Using the unnamed code with PBEsol, we calculated the density of states near the Fermi level, density and mean nearest-neighbour distance of 8 crystals of space group Imm2, and the results are collected in the table. Only the formula is needed for the mean atomic mass, so it is not a result of the calculations.

| crystal | DOS within 0.2 eV of the Fermi level (states/eV per atom) | density (g/cm³) | mean atomic mass (u) | mean nearest-neighbour distance (Å) |
|---|---|---|---|---|
| GaB2PN2 | 0.1 | 2.9 | 25.1 | 1.602 |
| TiCoNiSi6 | 0.5 | 4.5 | 37.1 | 2.354 |
| CoNiMoSi6 | 0.3 | 5.2 | 42.5 | 2.326 |
| TiTaSiC3 | 0.3 | 8.2 | 48.8 | 2.074 |
| HfTiNbN3 | 0.4 | 9.6 | 60.2 | 2.158 |
| Cu2GeSe3 | 0.2 | 5.7 | 72.8 | 2.372 |
| HfTi3 | 1.1 | 7.4 | 80.5 | 2.886 |
| Cu2GeTe3 | 0.2 | 6.2 | 97.1 | 2.544 |

In general, a higher mean atomic mass goes with a larger mean nearest-neighbour distance in this table. Consider TiTaSiC3 and TiCoNiSi6. Although the mean atomic mass of TiTaSiC3 is higher (48.8 u against 37.1 u), its mean nearest-neighbour distance is smaller: 2.074 Å against 2.354 Å. HfTi3 has the largest mean nearest-neighbour distance in the table, at 2.886 Å, and GaB2PN2 the smallest, at 1.602 Å.